The following table gathers calculated values of the Young's modulus and elastic constant C44 for 16 crystals of space group R-3m that contain molybdenum. All of them come from PET-OMAD-S calculations carried out in UPET.

| crystal | Young's modulus (GPa) | C44 (GPa) |
|---|---|---|
| TiMo3 | 189.3 | 84.5 |
| WMoB4 | 510.6 | 217.0 |
| AlMoN2 | 546.9 | 249.8 |
| ZrMoN2 | 227.6 | 201.5 |
| NbMo4 | 95.5 | 20.1 |
| Ta2VMoC4 | 413.0 | 202.0 |
| TiMoN2 | 311.8 | 182.6 |
| MoSiN2 | 550.4 | 213.4 |
| TaW6Mo | 288.7 | 107.7 |
| NbMo3 | 218.0 | 97.9 |
| Hf2Mo3N5 | 153.5 | 165.7 |
| VMoC2 | 389.9 | 181.6 |
| VMoN2 | 227.7 | 129.0 |
| Ti4MoN5 | 353.6 | 180.2 |
| LiMoSe2 | 84.5 | 31.9 |
| Nb2WMo2 | 204.0 | 87.9 |

Crystals with a higher elastic constant C44 mostly show a higher Young's modulus too, even if a few do not follow this pattern. Compare ZrMoN2 with Ti4MoN5. Although ZrMoN2 has the higher elastic constant C44 (201.5 GPa versus 180.2 GPa), its Young's modulus of 227.6 GPa is lower than that of Ti4MoN5, which is 353.6 GPa. For the 3 crystals that contain niobium, the elastic constant C44 averages 68.6 GPa. The other crystals in the table average 165.1 GPa.